We calculated the gap between filled and empty levels and defect formation energy of 18 point defects in crystals that contain bromine with PBE, using VASP, and the results are given below.

```
crystal      crystal structure                                                                                       defect  gap between filled and empty levels (eV)  defect formation energy (eV)
LiBr                 rock salt                                                          Br-on-Li antisite, cell of 54 atoms                                      1.52                          8.04
CsKBr2                    R-3m                                                                  K vacancy, cell of 27 atoms                                      0.00                          4.65
K2PtBr4                 P4/mmm                 Pt-on-Br antisite, +2.4% biaxial strain in the (001) plane, cell of 28 atoms                                      0.12                          4.61
Mg2SnBr6                     –                                                          Mg vacancy, sheet, cell of 26 atoms                                      0.71                          4.40
Na3GdBr6                    R3                                                   Na vacancy (site 1 of 3), cell of 29 atoms                                      0.00                          4.32
CsRbTeBr6                F-43m                                                                 Te vacancy, cell of 35 atoms                                      0.68                          3.76
Li6BrClO2               P4/mmm                                                  Li vacancy (10-fold site), cell of 29 atoms                                      0.00                          3.60
Ag2BrCl                   R-3m                       Cl vacancy, −1.5% biaxial strain in the (0001) plane, cell of 27 atoms                                      0.00                          2.68
CsCu2Br3                  Cmcm                                            Cu-on-Br antisite (4-fold site), cell of 24 atoms                                      1.91                          2.63
PbSbBrO2                  I4mm                                                                 Br vacancy, cell of 24 atoms                                      0.00                          2.35
CdBr2                        –                                                          Cd vacancy, sheet, cell of 35 atoms                                      0.03                          1.82
Cs3Sb2Br9                P-3m1                                                             H interstitial, cell of 29 atoms                                      0.36                          1.47
TaAsBr                       –                                                          As vacancy, sheet, cell of 35 atoms                                      0.00                          1.21
NaBr                 rock salt                                                                 Br vacancy, cell of 31 atoms                                      0.00                          0.87
Cu3AgBr4                 P-42m                   Cu-on-Ag antisite, −2% biaxial strain in the (001) plane, cell of 32 atoms                                      0.37                          0.15
RbKIBr                  P4/mmm                                                           Rb-on-K antisite, cell of 32 atoms                                      4.01                         -0.02
MoPBr                        –                                                    P-on-Br antisite, sheet, cell of 36 atoms                                      0.05                         -0.07
Na2Ag2BrCl3               Pmm2  Na-on-Ag antisite (next to 6 Cl), +2.4% biaxial strain in the (001) plane, cell of 32 atoms                                      2.28                         -2.78
```

The defect formation energy of the Cl vacancy in Ag2BrCl (2.68 eV) was close to that of the Cu-on-Br antisite in CsCu2Br3 (2.63 eV), yet their gap between filled and empty levels differed clearly, 0.00 eV against 1.91 eV. No clear relation between defect formation energy and gap between filled and empty levels showed up in this table.